For 6 crystals that contain silicon, the effective hole mass, minimum direct gap and density were calculated with SIESTA 5.4.2 at the RPBE level and are given in the table.

| crystal | structure | hole mass (mₑ) | minimum direct gap (eV) | density (g/cm³) |
|---|---|---|---|---|
| Si2GeSnO8 | Pmmm | 1.7 | 1.2 | 5.19 |
| HfSi2SnO8 | Pmmm | 2.2 | 1.3 | 6.13 |
| SiSn3C4 | P-43m | 0.5 | 1.7 | 5.91 |
| SiC | wurtzite | 0.7 | 4.0 | 3.11 |
| ZrSi2O6 | C2 | 4.7 | 5.4 | 2.74 |
| Mg2TiSiO6 | R3 | 1.8 | 3.4 | 3.63 |

Crystals with a larger minimum direct gap mostly have a lower density. The trend is broken by HfSi2SnO8 and Si2GeSnO8. With 1.3 eV, HfSi2SnO8 has a larger minimum direct gap than Si2GeSnO8 with 1.2 eV, but the density of HfSi2SnO8 (6.13 g/cm³) is higher than that of Si2GeSnO8 (5.19 g/cm³). HfSi2SnO8 has the highest density (6.13 g/cm³) and ZrSi2O6 the lowest (2.74 g/cm³).